# Density of states near the Fermi level and Fermi velocity for a set of crystals of space group P4/mmm

The table below lists the density of states near the Fermi level and Fermi velocity of 11 crystals of space group P4/mmm, as calculated with PBE in SIESTA. Prior to these calculations, each crystal structure was relaxed with PBEsol. The mean atomic mass is not a result of the calculations but follows directly from the chemical formula.

| crystal | DOS within 0.2 eV of the Fermi level (states/eV per atom) | mean atomic mass (u) | mean Fermi velocity (×10⁵ m/s) |
|---|---|---|---|
| CoRu | 1.39 | 80 | 4.04 |
| NbRe3 | 0.88 | 163 | 5.47 |
| PdPt | 1.81 | 151 | 3.34 |
| NiPt | 1.97 | 127 | 2.76 |
| Mn2AuIr | 1.01 | 125 | 2.87 |
| NbAl2Co | 0.77 | 51 | 3.59 |
| Al2CuIr | 0.26 | 77 | 7.15 |
| TiAgRu2 | 1.16 | 89 | 3.09 |
| Hf2CN | 0.21 | 96 | 9.27 |
| TiIrRu2 | 1.10 | 111 | 3.46 |
| TaAlCo2 | 0.71 | 81 | 3.77 |

On the whole, a higher Fermi velocity is accompanied by a lower density of states near the Fermi level, though some exceptions occur. Exceptions do occur. For CoRu, a Fermi velocity of 4.04 ×10⁵ m/s is found together with a density of states near the Fermi level of 1.39 states/eV per atom, and for Mn2AuIr, a Fermi velocity of 2.87 ×10⁵ m/s together with a density of states near the Fermi level of 1.01 states/eV per atom. Thus CoRu has the higher Fermi velocity, but its density of states near the Fermi level is higher. The highest Fermi velocity in the table is found for Hf2CN, at 9.27 ×10⁵ m/s, and the lowest Fermi velocity for NiPt, at 2.76 ×10⁵ m/s.